# Density of states near the Fermi level, formation energy and density of crystals that contain niobium from calculation

For 16 crystals that contain niobium, we calculated the density of states near the Fermi level, formation energy and density with PBE, using VASP. The results are given below. Unlike the other columns, the mean atomic mass is derived from the formula rather than calculated.

```
crystal             DOS within 0.2 eV of the Fermi level (states/eV per atom)  mean atomic mass (u)  formation energy (eV/atom)  density (g/cm³)
NbAlW2 (Heusler)                                                          0.9                 121.9                        0.14           12.454
NbMo4 (Fmmm)                                                              0.5                  95.3                       −0.05            9.774
TaNbSiGe (Pmmm)                                                           0.5                  93.6                       −0.20            9.452
NbGe2Sn (Pmm2)                                                            0.4                  89.2                        0.40            5.882
TiNb2Mo5 (Cm)                                                             0.7                  89.2                       −0.10            9.082
TaNbCN (R3m)                                                              0.3                  75.0                       −0.84           11.186
Nb2AsP (P-6m2)                                                            0.4                  72.9                       −0.81            7.216
Nb2InCoS2 (Pm)                                                            0.5                  70.6                       −0.45            7.043
TiTa2Nb2C5 (Cm)                                                           0.3                  65.6                       −0.72            9.848
TaNb3N4 (R-3m)                                                            0.5                  64.5                       −0.97            9.915
TaNb3B3C (R3m)                                                            0.3                  63.0                       −0.62            8.745
NbMoSiC (P-6m2)                                                           0.5                  57.2                       −0.37            7.052
Ba2NbAsO6 (P4/mmm)                                                        0.1                  53.8                       −2.41            6.163
Zr2Nb3N5 (R-3m)                                                           0.4                  53.1                       −1.30            7.808
TiNbCrN3 (Imm2)                                                           0.5                  39.1                       −1.05            6.642
TiNbO4 (Cmmm)                                                             0.6                  34.1                       −2.81            4.993
```

The formation energy is highest for NbGe2Sn (0.40 eV/atom) and lowest for TiNbO4 (−2.81 eV/atom). Where the mean atomic mass is higher, the formation energy is usually higher too. TaNbCN departs from this trend. Its mean atomic mass is higher than that of NbMoSiC (75.0 u against 57.2 u), yet its formation energy is lower (−0.84 eV/atom against −0.37 eV/atom).